The defect formation energy and outward shift of the neighbours of 15 carbon vacancies were calculated with the unnamed plane-wave code at the r2SCAN level and are collected in the table.

| crystal | crystal structure | defect | defect formation energy (eV) | mean outward shift of neighbours (Å) |
|---|---|---|---|---|
| LaBC | I4mm | C vacancy, cell of 23 atoms | 1.2 | -1.34 |
| Ti2C | Fd-3m | C vacancy, cell of 23 atoms | 3.4 | 0.02 |
| ZrTa2C3 | P-3m1 | C vacancy (next to 3 Ta and 3 Zr), cell of 23 atoms | 1.4 | 0.06 |
| Nb4P3C | P3m1 | C vacancy (site 2 of 2), cell of 47 atoms | 2.0 | 0.19 |
| Si3Ge7C4 | R3m | C vacancy (site 3 of 4), cell of 41 atoms | 0.4 | -0.24 |
| WMoC | I-4m2 | C vacancy (next to 4 Mo and 2 W), cell of 29 atoms | 0.8 | -0.05 |
| ZrTa4C5 | R-3m | C vacancy (site 2 of 3), cell of 39 atoms | 1.4 | 0.06 |
| HfSi7C8 | Pm | C vacancy (site 7 of 8), cell of 31 atoms | 2.2 | 0.00 |
| Si9GeC2 | Cm | C vacancy (site 1 of 2), cell of 23 atoms | 0.7 | -0.26 |
| Zr2W2C3 | R3m | C vacancy (site 1 of 3), cell of 27 atoms | 1.9 | 0.01 |
| Si4SnC5 | R3m | C vacancy (site 4 of 5), cell of 29 atoms | 0.4 | -0.10 |
| SiC | P6_3mc | C vacancy (site 2 of 2), cell of 71 atoms | 4.5 | -0.02 |
| Ti3MoSi2C6 | C2 | C vacancy (site 1 of 3), cell of 35 atoms | 1.5 | -0.08 |
| TiSiC2 | R3m | C vacancy (site 7 of 8), cell of 47 atoms | 1.6 | -0.03 |
| Si5C3 | P3m1 | C vacancy (site 2 of 3), cell of 31 atoms | -0.9 | -0.28 |

In most cases a crystal with a larger outward shift of the neighbours also has a higher defect formation energy. The tendency does not hold for the C vacancy in ZrTa2C3 against the C vacancy in SiC: the outward shift of the neighbours is larger for the C vacancy in ZrTa2C3 (0.06 Å against -0.02 Å), whereas its defect formation energy is lower (1.4 eV against 4.5 eV). The tendency also fails for the C vacancy in ZrTa4C5 and the C vacancy in HfSi7C8, where the C vacancy in ZrTa4C5 has the larger outward shift of the neighbours, at 0.06 Å against 0.00 Å, while its defect formation energy of 1.4 eV is lower than the 2.2 eV of the C vacancy in HfSi7C8. All defects are neutral, with energies given for atoms exchanged with the pure elements.